The table below gives the densities of states near the Fermi level of 13 crystals of two elements, calculated with r2SCAN+rVV10 in the unnamed plane-wave code. Before these calculations, the structures had been relaxed with r2SCAN, which is not the method used for the values here. The mean atomic mass follows from the formula of each crystal and was not calculated.

| crystal | mean atomic mass (u) | DOS within 0.2 eV of the Fermi level (states/eV per atom) |
|---|---|---|
| ReW7 (C2/m) | 184.1 | 0.54 |
| W7Mo (C2/m) | 172.9 | 0.43 |
| Ta8Co (I4/mmm) | 167.4 | 0.93 |
| AlAu2 (P6_3/mmc) | 140.3 | 0.22 |
| AlPt2 (P6_3/mmc) | 139.0 | 0.30 |
| In4Ag (I4/mmm) | 113.4 | 0.40 |
| TaNb6 (I4/mmm) | 105.5 | 1.47 |
| GaFe3 (Cu3Au type) | 59.3 | 0.39 |
| Ge3C (C2/m) | 57.5 | 0.05 |
| SiGe (C2/c) | 50.4 | 0.09 |
| AlCo2 (P-3m1) | 48.3 | 0.51 |
| AlNi2 (P-3m1) | 48.1 | 0.56 |
| NiSi (P2_13) | 43.4 | 0.31 |

If we sort the table by density of states near the Fermi level, TaNb6 comes out on top with 1.47 states/eV per atom and Ge3C at the bottom with 0.05 states/eV per atom. Sorting the table by mean atomic mass does not put the density of states near the Fermi level in any recognisable order.